# Calculated volume per atom and band gap of crystals of two elements

The table lists the volume per atom and band gap of 7 crystals of two elements, which we calculate with PBE0 in the unnamed code.

\begin{tabular}{lrrr}
\hline
crystal & structure & volume per atom (Å³) & band gap (eV) \\
\hline
SiO2 & Pa-3 & 7.243 & 7.402 \\
TiO2 & I4\_1/amd & 11.290 & 4.454 \\
Ta2O5 & C2/c & 12.008 & 5.500 \\
HfO2 & rutile & 12.583 & 6.418 \\
SnO2 & I4\_1/amd & 13.523 & 4.201 \\
ZnSe & wurtzite & 23.114 & 3.007 \\
HgSe & wurtzite & 29.438 & 0.388 \\
\hline
\end{tabular}

We see volume per atom and band gap move in opposite directions in most rows: a crystal with a larger volume per atom usually has a smaller band gap. HfO2 and TiO2 go against this tendency: HfO2 has the larger volume per atom (12.583 Å³ against 11.290 Å³), yet its band gap is larger, 6.418 eV against 4.454 eV. The band gap is largest for SiO2, at 7.402 eV, and smallest for HgSe, at 0.388 eV.